Densities of states near the Fermi level for a set of crystals of three elements

This table gives calculated values of densities of states near the Fermi level for 9 crystals of three elements. The calculations were done with MS2 in VASP 6.6.1. A separate method, PBEsol, was used to relax the crystal structures before these calculations were run. Bear in mind that the mean atomic mass needs no calculation of this kind, since it comes straight from the formula.

| crystal | mean atomic mass (u) | DOS within 0.2 eV of the Fermi level (states/eV per atom) |
|---|---|---|
| Ti3Al4Pt (Pm) | 56 | 0.64 |
| Cd3BiP (Pmm2) | 115 | 0.22 |
| CuHg4As3 (P-6m2) | 136 | 0.37 |
| YNi2Si2 (I4/mmm) | 52 | 0.61 |
| LiAg2Sb (Heusler) | 86 | 0.11 |
| Hf3P2S3 (P-62m) | 87 | 0.13 |
| TaW4N5 (P-6m2) | 99 | 0.44 |
| Ge3SnS4 (Pmmm) | 58 | 0.03 |
| LiAg2P (Heusler) | 63 | 0.11 |

For these crystals, the density of states near the Fermi level and the mean atomic mass do not appear to be related in any clear way.